This entry gives the calculated mean nearest-neighbour distance and effective electron mass for 14 crystals that contain oxygen, obtained with PBE in VASP.

```
crystal       structure  mean nearest-neighbour distance (Å)  electron mass (mₑ)
Lu2Y2S5O             C2                                2.487                 0.9
Bi4PIO4            C2/m                                2.432                 0.2
BaSr2Zr3O9         Cmmm                                2.256                 0.5
BaSr3In4O10          P1                                2.203                 0.3
BaCaZrTiO6        F-43m                                2.168                 0.6
BaZr2TiPb2O9       P3m1                                2.139                 1.0
Zr2HfGe3O9        P-3m1                                2.085                 0.6
TaBiO4             Cmmm                                2.057                 0.6
HfNi2SnO6            R3                                2.055                 2.3
Na2TaNbO6            Cm                                2.046                 0.5
RbMg2BO3F2          R32                                1.785                 0.6
KCdCO3F           P-6m2                                1.785                 0.4
Ag2CO3           P2_1/m                                1.604                 0.7
ZnH2SeO5           C2/c                                1.494                 0.5
```

At 2.487 Å, the mean nearest-neighbour distance of Lu2Y2S5O is the largest in the table. The smallest mean nearest-neighbour distance belongs to ZnH2SeO5, with 1.494 Å. No clear pattern connects the effective electron masses in this table with the mean nearest-neighbour distances.